# Maximum zone-centre phonon frequency without LO shift, minimum optical phonon frequency and mean nearest-neighbour distance across crystals that contain zinc

Below are calculated maximum zone-centre phonon frequency without LO shift, minimum optical phonon frequency and mean nearest-neighbour distance for 14 crystals that contain zinc. Method: PBEsol, program: Quantum ESPRESSO.

```
crystal                max. phonon at Γ, no LO shift (cm⁻¹)  min. optical phonon at Γ (cm⁻¹)  mean nearest-neighbour distance (Å)
ZnBe3O4 (I-42m)                                         787                            244.8                                1.695
ZnGeN2 (R3m)                                            770                            119.5                                1.872
MgZn3O4 (Pmm2)                                          551                             93.1                                1.968
MgZnO2 (P4/mmm)                                         497                            182.1                                2.118
ZnAg2SnS4 (I-42m)                                       332                             43.8                                2.388
Zn2PI (R3m)                                             353                             46.6                                2.390
Zn4TeSeS2 (Pmm2)                                        303                             49.8                                2.401
Zn2Cd3TeS4 (I-4m2)                                      292                             27.2                                2.452
MgZn3Se4 (I-42m)                                        293                             67.0                                2.455
ZnCo (WC type)                                          286                            134.7                                2.530
ZnAlPt (half-Heusler)                                   264                            179.0                                2.543
TiZnCu2 (Heusler)                                       263                            153.0                                2.555
ScZn2Ni (Heusler)                                       290                            149.1                                2.633
VZn3 (Cu3Au type)                                       280                            160.5                                2.656
```

On the whole, maximum zone-centre phonon frequency without LO shift goes down as mean nearest-neighbour distance goes up: where the mean nearest-neighbour distance is larger, the maximum zone-centre phonon frequency without LO shift tends to be lower. Compare ScZn2Ni and ZnAlPt: ScZn2Ni has a mean nearest-neighbour distance of 2.633 Å and ZnAlPt one of 2.543 Å, so ScZn2Ni has the larger mean nearest-neighbour distance. Its maximum zone-centre phonon frequency without LO shift is higher, though: 290 cm⁻¹ for ScZn2Ni, 264 cm⁻¹ for ZnAlPt. VZn3 and TiZnCu2 are another exception: VZn3 has the larger mean nearest-neighbour distance (2.656 Å against 2.555 Å), yet its maximum zone-centre phonon frequency without LO shift is higher (280 cm⁻¹ against 263 cm⁻¹). 3 of the crystals contain oxygen. Their maximum zone-centre phonon frequency without LO shift averages 612 cm⁻¹, while the others come to 339 cm⁻¹.